### Calculated minimum direct gap and effective hole mass for crystals that contain scandium

Here we look at 8 crystals that contain scandium. Their minimum direct gap and effective hole mass were calculated with WC, using Quantum ESPRESSO, and are given in the table. The geometries were relaxed first, using PBEsol, and then kept fixed for these calculations. Only the mean atomic mass is not a calculated result here. It follows from the formula alone.

| crystal | structure | minimum direct gap (eV) | hole mass (mₑ) | mean atomic mass (u) |
|---|---|---|---|---|
| LaScO3 | P3m1 | 3.781 | 1.98 | 46.4 |
| MgScGaO4 | R3m | 3.257 | 1.44 | 29.0 |
| LuScO3 | R3m | 3.573 | 0.90 | 53.6 |
| ScInO3 | R3m | 2.199 | 0.69 | 41.6 |
| ScGaO3 | R3m | 2.051 | 0.65 | 32.5 |
| ScGaN2 | R-3m | 2.839 | 0.64 | 35.7 |
| Sc5Al2N7 | C2/m | 1.231 | 0.40 | 26.9 |
| ScAlGaN3 | I4mm | 0.771 | 0.32 | 30.6 |

In general, the minimum direct gap and the effective hole mass go up together, although not in every case. One case that goes against this is LuScO3 compared with MgScGaO4. With a minimum direct gap of 3.573 eV against 3.257 eV, LuScO3 has the larger minimum direct gap, but its effective hole mass of 0.90 mₑ is smaller than the 1.44 mₑ of MgScGaO4.